Crystals of space group P-6m2, calculated effective hole mass, volume per atom and effective electron mass

This page collects calculated effective hole mass, volume per atom and effective electron mass for 6 crystals of space group P-6m2. The calculations used PBEsol in VASP.

```
crystal	hole mass (mₑ)	volume per atom (Å³)	electron mass (mₑ)
K2Be2SbAs	0.3	24.8	0.45
Na3LiS4	0.8	20.5	0.42
Rb2Mg2I3Br3	0.9	35.7	0.29
MgSc2SnO6	1.2	11.9	0.63
Sc2AlInO6	1.3	11.7	0.54
BaCaO2	0.8	16.9	0.61
```

In this table, the effective electron mass tends to drop as the volume per atom rises. An example against the trend: K2Be2SbAs has a volume per atom of 24.8 Å³, Na3LiS4 one of 20.5 Å³. The effective electron mass of K2Be2SbAs is 0.45 mₑ, which is larger than 0.42 mₑ for Na3LiS4. The largest volume per atom in the table belongs to Rb2Mg2I3Br3, at 35.7 Å³. The smallest belongs to Sc2AlInO6, at 11.7 Å³. 3 crystals in the table contain oxygen. Their mean volume per atom is 13.5 Å³, compared with 27.0 Å³ for the remaining ones.